# The Young's modulus and longitudinal speed of sound of crystals of space group Pm that contain oxygen

We report the calculated Young's modulus and longitudinal speed of sound of 18 crystals of space group Pm that contain oxygen. All values come from SevenNet-0 runs in SevenNet 0.13.0.

\begin{tabular}{lrr}
\hline
crystal & Young's modulus (GPa) & longitudinal speed of sound (km/s) \\
\hline
Bi4IBr3O4 & 23 & 2.1 \\
Li8H6BrClO6 & 27 & 4.3 \\
Cd2SeSO8 & 54 & 4.1 \\
Zn2CdSnO4 & 57 & 4.0 \\
LiSc2NbO6 & 71 & 5.7 \\
BaTiSO2 & 73 & 4.7 \\
Hf2TiSnC2O2 & 93 & 4.3 \\
MgZn6CdO8 & 99 & 5.7 \\
Mg3Zn2CdO6 & 104 & 6.1 \\
Al2GaInO6 & 112 & 6.3 \\
Sc3InO6 & 123 & 6.9 \\
La3In4BiO12 & 125 & 5.2 \\
ZrHfTa2O8 & 139 & 4.6 \\
Lu2SiGeO7 & 146 & 5.3 \\
Mg2AlGaIn2O8 & 147 & 6.6 \\
GdY3Ga4O12 & 187 & 6.4 \\
GdY3Al4O12 & 248 & 7.4 \\
Si2GeSnO8 & 335 & 8.8 \\
\hline
\end{tabular}

At the extremes of Young's modulus lie Si2GeSnO8, with 335 GPa, and Bi4IBr3O4, with 23 GPa. A higher longitudinal speed of sound mostly goes with a higher Young's modulus. Compared with ZrHfTa2O8, LiSc2NbO6 has a higher longitudinal speed of sound, 5.7 km/s against 4.6 km/s, and nevertheless a lower Young's modulus, 71 GPa against 139 GPa. The comparison of Al2GaInO6 with Lu2SiGeO7 shows the same kind of deviation, as Al2GaInO6 has a higher longitudinal speed of sound, 6.3 km/s compared with 5.3 km/s, and nevertheless a lower Young's modulus, 112 GPa compared with 146 GPa. Whether each of these crystals can actually be made is not addressed by such calculations. Some are known only as hypothetical structures.